Calculations with PBEsol, run in VASP, supply the maximum shift of a host atom, density of states near the Fermi level and outward shift of the neighbours of the 14 arsenic vacancies in the table.

\begin{tabular}{lrrrrr}
\hline
crystal & crystal structure & defect & max. shift of a host atom (Å) & DOS within 0.4 eV of the Fermi level (states/eV per atom) & mean outward shift of neighbours (Å) \\
\hline
CdCoAs & P4/nmm & As vacancy, cell of 23 atoms & 0.55 & 0.71 & 0.2 \\
TiAs & P6\_3/mmc & As vacancy (site 2 of 2), cell of 31 atoms & 0.12 & 0.58 & 0.1 \\
NiAs & NiAs type & As vacancy, cell of 31 atoms & 0.13 & 0.58 & 0.1 \\
Sc2ZrAs2Se2 & Pmmm & As vacancy (6-fold site), cell of 27 atoms & 0.08 & 0.47 & 0.0 \\
Pd2As & P-62m & As vacancy (site 2 of 2), cell of 26 atoms & 0.25 & 0.41 & -0.1 \\
AlInSbAs & R3m & As vacancy, cell of 27 atoms & 1.96 & 0.39 & 0.0 \\
Nb2AsC & P6\_3/mmc & As vacancy, cell of 31 atoms & 0.04 & 0.39 & 0.0 \\
YSc3AlInAs6 & Pmm2 & As vacancy (site 3 of 6), cell of 23 atoms & 0.92 & 0.35 & -0.2 \\
TaNb5As6 & P-6m2 & As vacancy (site 3 of 3), cell of 35 atoms & 0.05 & 0.34 & 0.0 \\
CuAsS & Pnma & As vacancy, cell of 23 atoms & 0.49 & 0.29 & 0.0 \\
Ga3SbAsP & P3m1 & As vacancy, cell of 23 atoms & 1.70 & 0.22 & -0.5 \\
Be2Si2As3P & Pm & As vacancy (site 2 of 3), cell of 31 atoms & 0.43 & 0.12 & 0.0 \\
GaInAsN & P3m1 & As vacancy, cell of 35 atoms & 0.36 & 0.11 & -0.2 \\
B3AsN2 & P3m1 & As vacancy, cell of 53 atoms & 0.56 & 0.09 & -0.4 \\
\hline
\end{tabular}

The density of states near the Fermi level and the outward shift of the neighbours mostly rise together in this table. One exception involves the As vacancy in YSc3AlInAs6 and the As vacancy in Be2Si2As3P. Although the As vacancy in YSc3AlInAs6 has the higher density of states near the Fermi level, with 0.35 states/eV per atom against 0.12 states/eV per atom, its outward shift of the neighbours of -0.2 Å is smaller than that of the As vacancy in Be2Si2As3P, 0.0 Å.

We also find the reverse behaviour for the As vacancy in Pd2As and the As vacancy in TaNb5As6: the density of states near the Fermi level of the As vacancy in Pd2As (0.41 states/eV per atom) is higher than that of the As vacancy in TaNb5As6 (0.34 states/eV per atom), but the outward shift of the neighbours of the As vacancy in Pd2As (-0.1 Å) is smaller than that of the As vacancy in TaNb5As6 (0.0 Å). The As vacancy in CdCoAs has the highest density of states near the Fermi level in the table, 0.71 states/eV per atom, and the As vacancy in B3AsN2 the lowest, 0.09 states/eV per atom.